The table lists the band gap and effective electron mass of 7 crystals that contain gallium, calculated with vdW-DF3-opt2 in Quantum ESPRESSO.

\begin{tabular}{lrr}
\hline
crystal & band gap (eV) & electron mass (mₑ) \\
\hline
GaCd2AgSe4 (I-42m) & 0.3 & 0.045 \\
GaCd2AgSe2S2 (Fmm2) & 0.6 & 0.080 \\
GaCd2AgS4 (I-42m) & 0.8 & 0.114 \\
Zn2GaAgS4 (I-42m) & 1.3 & 0.145 \\
MgZnGaAgS4 (I-4) & 1.7 & 0.183 \\
Mg2GaAgS4 (I-42m) & 2.0 & 0.212 \\
Ga2O3 (R-3c) & 2.5 & 0.216 \\
\hline
\end{tabular}

- The effective electron mass is largest for Ga2O3 (0.216 mₑ) and smallest for GaCd2AgSe4 (0.045 mₑ).
- Sorted by band gap, the crystals appear in exactly the same order as when sorted by effective electron mass.
- For the 3 crystals that contain cadmium, the mean effective electron mass is 0.080 mₑ. The remaining crystals average 0.189 mₑ.